## Calculated minimum direct gap and mean nearest-neighbour distance of films that contain sulfur

The table lists the minimum direct gap and mean nearest-neighbour distance of 11 films that contain sulfur, all calculated with r2SCAN in GPAW 26.7.0.

```
crystal         crystal structure    film  minimum direct gap (eV)  mean nearest-neighbour distance (Å)
MgS(10-10)               wurtzite   7.0 Å                      4.0                               2.3644
ZnS(110)              zinc blende   9.5 Å                      3.0                               2.2824
Na4SeS(101)                P4/mmm   3.8 Å                      2.7                               2.8235
SrS(110)                rock salt  16.9 Å                      2.5                               2.9574
BaS(001)                rock salt   9.6 Å                      2.5                               3.1701
K2S(111)             antifluorite   4.3 Å                      2.5                               3.1996
ZnGa2S4(101)                I-42m   9.3 Å                      2.5                               2.2322
AlGaS3(001)                  C2/m  13.5 Å                      1.9                               2.2691
Ga2GeS(110)                 I-42d   4.0 Å                      1.8                               2.3669
ZnCdSeS(010)               Pmc2_1  21.1 Å                      1.7                               2.4182
CdHgTeS(11-20)               P3m1   6.6 Å                      1.7                               2.5617
```

The minimum direct gap and the mean nearest-neighbour distance appeared unrelated across the table.